### Table of mean nearest-neighbour distance and surface energy for films that contain cadmium

We calculated the mean nearest-neighbour distance and surface energy of 10 films that contain cadmium with r2SCAN, using VASP, and collected the results in this table.

| crystal | crystal structure | film | mean nearest-neighbour distance (Å) | surface energy (J/m²) |
|---|---|---|---|---|
| Cd2HgTe2Se(11-20) | P3m1 | 4.5 Å | 2.68 | 0.188 |
| Cd3TeSe2(110) | Cmc2_1 | 13.0 Å | 2.65 | 0.271 |
| CdPbSeS(11-20) | P3m1 | 8.1 Å | 2.63 | 0.332 |
| CdSe(10-10) | wurtzite | 7.6 Å | 2.59 | 0.316 |
| Cd3Se2S(100) | I-4m2 | 6.5 Å | 2.56 | 0.418 |
| ZnCdSe2(11-20) | P3m1 | 6.2 Å | 2.46 | 0.335 |
| MgZn2CdS4(010) | Cm | 3.9 Å | 2.29 | 0.418 |
| MgZnCdO3(100) | P2_1/m | 5.5 Å | 2.01 | 1.926 |
| CdSiSbN(11-20) | P3m1 | 3.9 Å | 1.98 | 0.393 |
| CdTiO3(10-11) | R-3 | 8.7 Å | 1.92 | 1.212 |

On the whole, a larger mean nearest-neighbour distance goes along with a lower surface energy in this table. Compare Cd3Se2S(100) with CdSiSbN(11-20). Although the mean nearest-neighbour distance of Cd3Se2S(100) is larger (2.56 Å against 1.98 Å), its surface energy is higher, at 0.418 J/m² against 0.393 J/m². The surface energy ranges from 0.188 J/m² for Cd2HgTe2Se(11-20) up to 1.926 J/m² for MgZnCdO3(100).